Computed bulk modulus, maximum zone-centre phonon frequency without LO shift and phonon-limited resistivity at 300 K for a set of crystals of two elements

The following table reports calculated bulk modulus, maximum zone-centre phonon frequency without LO shift and phonon-limited resistivity at 300 K for 7 crystals of two elements. The calculations were made with PBEsol, and the unnamed code was used throughout.

\begin{tabular}{lrrrr}
\hline
crystal & structure & bulk modulus (GPa) & max. phonon at Γ, no LO shift (cm⁻¹) & resistivity from phonons at 300 K (μΩ cm) \\
\hline
TiB2 & P6/mmm & 266 & 900.60 & 6 \\
WSi2 & I4/mmm & 233 & 451.29 & 11 \\
Nb3Mo & Cmcm & 206 & 248.09 & 13 \\
InPt7 & Fm-3m & 258 & 204.55 & 14 \\
Al5Pd & I4/mcm & 100 & 423.37 & 14 \\
LaIn3 & Cu3Au type & 59 & 144.73 & 16 \\
NbNi3 & P6\_3/mmc & 235 & 271.03 & 25 \\
\hline
\end{tabular}

The phonon-limited resistivity at 300 K generally decreases as the maximum zone-centre phonon frequency without LO shift increases. Where the maximum zone-centre phonon frequency without LO shift is higher, the phonon-limited resistivity at 300 K is for the most part lower. The tendency does not hold for NbNi3 and InPt7. With a maximum zone-centre phonon frequency without LO shift of 271.03 cm⁻¹, NbNi3 lies above InPt7 at 204.55 cm⁻¹, yet the phonon-limited resistivity at 300 K of NbNi3 is higher, with 25 μΩ cm against 14 μΩ cm. The phonon-limited resistivity at 300 K ranges from 6 μΩ cm for TiB2 to 25 μΩ cm for NbNi3.